### Computed ionisation energy, minimum direct gap and electron affinity of films that contain fluorine

The table lists ionisation energy, minimum direct gap and electron affinity for 13 films that contain fluorine, calculated at the HSE06@PBE level with GPAW 26.7.0. All crystal structures had been relaxed with r2SCAN prior to these calculations.

```json
[
  {"crystal": "SrAgSF(100)", "crystal structure": "P4/nmm", "film": "6.1 Å", "ionisation energy (eV)": 4.399, "minimum direct gap (eV)": 1.63, "electron affinity (eV)": 2.8},
  {"crystal": "Cs3HF2(001)", "crystal structure": "Immm", "film": "19.2 Å", "ionisation energy (eV)": 3.647, "minimum direct gap (eV)": 3.68, "electron affinity (eV)": 0.6},
  {"crystal": "YOF(100)", "crystal structure": "P4/nmm", "film": "5.7 Å", "ionisation energy (eV)": 5.916, "minimum direct gap (eV)": 5.35, "electron affinity (eV)": 1.1},
  {"crystal": "CdF2(111)", "crystal structure": "fluorite", "film": "6.2 Å", "ionisation energy (eV)": 9.885, "minimum direct gap (eV)": 5.59, "electron affinity (eV)": 4.6},
  {"crystal": "CsKF2(110)", "crystal structure": "P4/mmm", "film": "8.6 Å", "ionisation energy (eV)": 6.883, "minimum direct gap (eV)": 6.21, "electron affinity (eV)": 0.7},
  {"crystal": "ZnF2(001)", "crystal structure": "rutile", "film": "4.7 Å", "ionisation energy (eV)": 9.702, "minimum direct gap (eV)": 6.37, "electron affinity (eV)": 3.5},
  {"crystal": "RbF(001)", "crystal structure": "rock salt", "film": "17.2 Å", "ionisation energy (eV)": 7.456, "minimum direct gap (eV)": 6.86, "electron affinity (eV)": 0.7},
  {"crystal": "SrF2(110)", "crystal structure": "fluorite", "film": "12.2 Å", "ionisation energy (eV)": 8.261, "minimum direct gap (eV)": 7.47, "electron affinity (eV)": 0.8},
  {"crystal": "NaMgF3(001)", "crystal structure": "Pnma", "film": "5.3 Å", "ionisation energy (eV)": 9.590, "minimum direct gap (eV)": 7.85, "electron affinity (eV)": 1.7},
  {"crystal": "Cs2SiF6(110)", "crystal structure": "Fm-3m", "film": "9.4 Å", "ionisation energy (eV)": 9.567, "minimum direct gap (eV)": 8.42, "electron affinity (eV)": 1.2},
  {"crystal": "Rb2SiF6(110)", "crystal structure": "Fm-3m", "film": "6.1 Å", "ionisation energy (eV)": 9.808, "minimum direct gap (eV)": 8.64, "electron affinity (eV)": 1.2},
  {"crystal": "K2SiF6(110)", "crystal structure": "Fm-3m", "film": "5.7 Å", "ionisation energy (eV)": 10.058, "minimum direct gap (eV)": 8.90, "electron affinity (eV)": 1.2},
  {"crystal": "NaBF4(001)", "crystal structure": "Cmcm", "film": "10.3 Å", "ionisation energy (eV)": 11.116, "minimum direct gap (eV)": 10.32, "electron affinity (eV)": 1.1}
]
```

A higher ionisation energy tends to go with a larger minimum direct gap. The trend does not hold for CdF2(111) and SrF2(110): with a higher ionisation energy (9.885 eV against 8.261 eV), CdF2(111) has a smaller minimum direct gap (5.59 eV against 7.47 eV). The minimum direct gap ranges from 1.63 eV for SrAgSF(100) to 10.32 eV for NaBF4(001).